Listed are 10 crystals with the rock-salt structure with their mean nearest-neighbour distance and density, as calculated by optB88-vdW in VASP 6.6.1. Mean atomic masses were determined from the formulae and are not outputs of the calculations.

| crystal | mean nearest-neighbour distance (Å) | density (g/cm³) | mean atomic mass (u) |
|---|---|---|---|
| InAs | 2.882 | 6.6 | 94.9 |
| LaBi | 3.320 | 7.9 | 173.9 |
| TlI | 3.505 | 6.4 | 165.6 |
| PbTe | 3.276 | 7.9 | 167.4 |
| ScN | 2.252 | 4.3 | 29.5 |
| LiCl | 2.553 | 2.1 | 21.2 |
| PbSe | 3.100 | 8.0 | 143.1 |
| InSe | 2.961 | 6.2 | 96.9 |
| PbS | 2.989 | 7.4 | 119.6 |
| HfC | 2.324 | 12.6 | 95.3 |

For TlI, a mean nearest-neighbour distance of 3.505 Å is obtained, the largest in the table. The smallest, 2.252 Å, is obtained for ScN. On the whole, the mean atomic mass is higher where the mean nearest-neighbour distance is larger, although the tendency is not strict. An exception is seen for InAs and HfC: InAs has the larger mean nearest-neighbour distance of the two (2.882 Å against 2.324 Å), yet its mean atomic mass is lower (94.9 u against 95.3 u).